### Films with (110) faces: calculated maximum atomic spin moment, work function and density of states near the Fermi level

The table lists the maximum atomic spin moment, work function and density of states near the Fermi level of 17 films with (110) faces, as calculated at the PBEsol level with VASP 6.6.1.

```json
[
  {"crystal": "HfCoSi(110)", "crystal structure": "half-Heusler", "film": "4.0 Å", "max. spin moment of an atom (μB)": 0.000, "work function (eV)": 3.547, "DOS within 0.2 eV of the Fermi level (states/eV per atom)": 0.87},
  {"crystal": "HfCo(110)", "crystal structure": "CsCl type", "film": "8.8 Å", "max. spin moment of an atom (μB)": 0.000, "work function (eV)": 4.006, "DOS within 0.2 eV of the Fermi level (states/eV per atom)": 0.68},
  {"crystal": "MnCoSn2(110)", "crystal structure": "Heusler", "film": "6.7 Å", "max. spin moment of an atom (μB)": 3.519, "work function (eV)": 4.310, "DOS within 0.2 eV of the Fermi level (states/eV per atom)": 0.71},
  {"crystal": "Al13Co6Ni3Ag2Ir6(110)", "crystal structure": "–", "film": "8 Å, Ag at the surface", "max. spin moment of an atom (μB)": 1.138, "work function (eV)": 4.481, "DOS within 0.2 eV of the Fermi level (states/eV per atom)": 0.57},
  {"crystal": "Fe3Sn(110)", "crystal structure": "Fm-3m", "film": "6.3 Å", "max. spin moment of an atom (μB)": 2.531, "work function (eV)": 4.601, "DOS within 0.2 eV of the Fermi level (states/eV per atom)": 0.98},
  {"crystal": "V2MnCo(110)", "crystal structure": "P4/mmm", "film": "8.1 Å", "max. spin moment of an atom (μB)": 0.819, "work function (eV)": 4.707, "DOS within 0.2 eV of the Fermi level (states/eV per atom)": 0.92},
  {"crystal": "AlFe2Co(110)", "crystal structure": "P4/mmm", "film": "5.8 Å", "max. spin moment of an atom (μB)": 2.453, "work function (eV)": 4.724, "DOS within 0.2 eV of the Fermi level (states/eV per atom)": 1.10},
  {"crystal": "MnAlNi2(110)", "crystal structure": "Heusler", "film": "8.1 Å", "max. spin moment of an atom (μB)": 3.602, "work function (eV)": 4.765, "DOS within 0.2 eV of the Fermi level (states/eV per atom)": 0.65},
  {"crystal": "CoMoSi(110)", "crystal structure": "half-Heusler", "film": "5.8 Å", "max. spin moment of an atom (μB)": 0.000, "work function (eV)": 4.803, "DOS within 0.2 eV of the Fermi level (states/eV per atom)": 0.61},
  {"crystal": "AlFe3Co2(110)", "crystal structure": "P4/mmm", "film": "7.9 Å", "max. spin moment of an atom (μB)": 2.865, "work function (eV)": 4.848, "DOS within 0.2 eV of the Fermi level (states/eV per atom)": 0.96},
  {"crystal": "Fe(110)", "crystal structure": "–", "film": "14 Å, Fe at the surface", "max. spin moment of an atom (μB)": 2.476, "work function (eV)": 4.922, "DOS within 0.2 eV of the Fermi level (states/eV per atom)": 1.05},
  {"crystal": "CoNiPd(110)", "crystal structure": "I4mm", "film": "9.2 Å", "max. spin moment of an atom (μB)": 1.976, "work function (eV)": 4.953, "DOS within 0.2 eV of the Fermi level (states/eV per atom)": 1.25},
  {"crystal": "Fe2PdPt(110)", "crystal structure": "Pmmm", "film": "6.5 Å", "max. spin moment of an atom (μB)": 3.012, "work function (eV)": 5.021, "DOS within 0.2 eV of the Fermi level (states/eV per atom)": 0.87},
  {"crystal": "NiPd(110)", "crystal structure": "–", "film": "9 Å, Pd at the surface", "max. spin moment of an atom (μB)": 0.857, "work function (eV)": 5.082, "DOS within 0.2 eV of the Fermi level (states/eV per atom)": 1.66},
  {"crystal": "Co2AgIr(110)", "crystal structure": "Pmmm", "film": "4.3 Å", "max. spin moment of an atom (μB)": 1.843, "work function (eV)": 5.083, "DOS within 0.2 eV of the Fermi level (states/eV per atom)": 1.22},
  {"crystal": "Fe3Co5Pt2(110)", "crystal structure": "–", "film": "10 Å, Pt at the surface", "max. spin moment of an atom (μB)": 2.752, "work function (eV)": 5.491, "DOS within 0.2 eV of the Fermi level (states/eV per atom)": 0.92},
  {"crystal": "AlCoPtIr(110)", "crystal structure": "–", "film": "8 Å, Pt at the surface", "max. spin moment of an atom (μB)": 1.197, "work function (eV)": 5.609, "DOS within 0.2 eV of the Fermi level (states/eV per atom)": 1.21}
]
```

The maximum atomic spin moment and the work function appear to be unrelated within this set. For the 6 entries that contain iron, the maximum atomic spin moment averages 2.681 μB. The remaining entries average 1.359 μB.